The table gives density and maximum zone-centre phonon frequency without LO shift for 15 crystals that contain vanadium, calculated with MACE-MPA-0 in MACE.

```json
[
  {"crystal": "V3WO8 (Cmmm)", "density (g/cm³)": 5.8, "max. phonon at Γ, no LO shift (cm⁻¹)": 740},
  {"crystal": "Hf2TiVO8 (Cmm2)", "density (g/cm³)": 6.9, "max. phonon at Γ, no LO shift (cm⁻¹)": 743},
  {"crystal": "VNiSi4 (R-3m)", "density (g/cm³)": 4.3, "max. phonon at Γ, no LO shift (cm⁻¹)": 315},
  {"crystal": "Zr4Ti3VSi8 (Pm)", "density (g/cm³)": 5.0, "max. phonon at Γ, no LO shift (cm⁻¹)": 398},
  {"crystal": "HfTi3V2N6 (Pmm2)", "density (g/cm³)": 7.2, "max. phonon at Γ, no LO shift (cm⁻¹)": 605},
  {"crystal": "V3Mn3Si2 (Pm)", "density (g/cm³)": 6.5, "max. phonon at Γ, no LO shift (cm⁻¹)": 340},
  {"crystal": "VWO5 (I4mm)", "density (g/cm³)": 4.3, "max. phonon at Γ, no LO shift (cm⁻¹)": 914},
  {"crystal": "TaNbV2O8 (Pmmm)", "density (g/cm³)": 6.0, "max. phonon at Γ, no LO shift (cm⁻¹)": 729},
  {"crystal": "VRuN2 (P-6)", "density (g/cm³)": 7.6, "max. phonon at Γ, no LO shift (cm⁻¹)": 447},
  {"crystal": "La2TiVO6 (P4/mmm)", "density (g/cm³)": 6.3, "max. phonon at Γ, no LO shift (cm⁻¹)": 672},
  {"crystal": "LuScV2O8 (I-4m2)", "density (g/cm³)": 4.9, "max. phonon at Γ, no LO shift (cm⁻¹)": 896},
  {"crystal": "TaVO4 (P2_1)", "density (g/cm³)": 7.7, "max. phonon at Γ, no LO shift (cm⁻¹)": 752},
  {"crystal": "VCoP2 (P6_3/mmc)", "density (g/cm³)": 5.8, "max. phonon at Γ, no LO shift (cm⁻¹)": 365},
  {"crystal": "Nb4V2C3 (C2/m)", "density (g/cm³)": 7.1, "max. phonon at Γ, no LO shift (cm⁻¹)": 609},
  {"crystal": "VZn4AlO8 (P2/m)", "density (g/cm³)": 5.2, "max. phonon at Γ, no LO shift (cm⁻¹)": 697}
]
```

Across these crystals, maximum zone-centre phonon frequency without LO shift and density appear unrelated. With maximum zone-centre phonon frequency without LO shift 740 cm⁻¹ for V3WO8 and 752 cm⁻¹ for TaVO4, the two are close, yet their densities differ clearly: 5.8 g/cm³ against 7.7 g/cm³. At the ends of the maximum zone-centre phonon frequency without LO shift range stand VNiSi4, with 315 cm⁻¹, and VWO5, with 914 cm⁻¹. Not all of these crystals are necessarily possible to make, which these calculations cannot show, and some exist only on paper.